**Bulk modulus, elastic constant C13 and formation energy of crystals that contain cadmium**

The table below lists bulk modulus, elastic constant C13 and formation energy for 9 crystals that contain cadmium. All values were calculated with LDA in GPAW 26.7.0.

```
crystal	structure	bulk modulus (GPa)	C13 (GPa)	formation energy (eV/atom)
Zn2CdSe3	P3m1	66.16	44.1	-0.61
CdPb2Se3	P-3m1	65.25	52.2	-0.49
BeCd2Se3	I-4m2	65.08	56.7	-0.57
BeCd2Te2S	I-4m2	58.57	49.2	-0.43
MgCd2Te2S	I-4m2	49.73	43.4	-0.60
MgZnCdHgTe4	I-4	46.82	39.9	-0.43
MgZnCd2Te4	I-4	46.79	39.9	-0.49
Al2CdSe4	I-4	41.12	34.9	-0.78
NaCdP	P6_3mc	36.21	7.1	-0.26
```

Crystals with a higher elastic constant C13 mostly have a higher bulk modulus as well. It is a tendency, not a strict rule. Against this, BeCd2Se3 has a higher elastic constant C13 than Zn2CdSe3 (56.7 GPa against 44.1 GPa). Its bulk modulus, 65.08 GPa, is lower than that of Zn2CdSe3, 66.16 GPa.

Zn2CdSe3 has an elastic constant C13 of 44.1 GPa and MgCd2Te2S one of 43.4 GPa, nearly the same. The bulk modulus is 66.16 GPa for Zn2CdSe3 but 49.73 GPa for MgCd2Te2S. BeCd2Se3 has the highest elastic constant C13 in the table, at 56.7 GPa. NaCdP has the lowest, at 7.1 GPa.